**Point defects in crystals that contain vanadium: calculated distance to the site's neighbours and density of states near the Fermi level**

The distance to the site's neighbours and density of states near the Fermi level of 15 point defects in crystals that contain vanadium were calculated with r2SCAN in the unnamed plane-wave code, and the results are collected in the following table.

| crystal | crystal structure | defect | mean distance to neighbours (Å) | DOS within 0.4 eV of the Fermi level (states/eV per atom) |
|---|---|---|---|---|
| Ta3Nb2VC3 | P3m1 | Hf-doped, cell of 36 atoms | 2.242 | 0.367 |
| V3Ge | Pm-3n | Sn-doped, cell of 32 atoms | 2.742 | 1.157 |
| V | bcc | 12.5% Ti | 2.611 | 1.673 |
| VRu | CsCl type | W-doped, cell of 32 atoms | 2.730 | 1.293 |
| V3Si | Pm-3n | Nb-doped, cell of 32 atoms | 2.772 | 1.138 |
| V3Al2WC2 | P3m1 | Mo-doped, cell of 32 atoms | 2.096 | 0.551 |
| TaV2 | cubic Laves | Ti-doped, cell of 24 atoms | 2.579 | 1.374 |
| V3Ir | Pm-3n | Co-doped, cell of 32 atoms | 2.619 | 0.764 |
| TaVC2 | P4/mmm | Ti-doped, cell of 32 atoms | 2.140 | 0.457 |
| Nb4VSe8 | P6_3/mmc | I-doped, cell of 26 atoms | 2.783 | 0.303 |
| VO2 | P4_2/mnm | Pb-doped, cell of 24 atoms | 2.152 | 0.349 |
| VIr | P4/mmm | Pt-doped, cell of 32 atoms | 2.713 | 0.978 |
| V3Pd | Pm-3n | Nb-doped, cell of 32 atoms | 2.828 | 1.263 |
| V5Mo | P-3m1 | Nb-doped, cell of 36 atoms | 2.650 | 1.339 |
| ZrV2 | cubic Laves | Co-doped, cell of 24 atoms | 2.481 | 1.448 |

The distance to the site's neighbours ranges from 2.096 Å for Mo-doped V3Al2WC2 up to 2.828 Å for Nb-doped V3Pd. If we compare the density of states near the Fermi level with the distance to the site's neighbours, no clear pattern emerges from these crystals.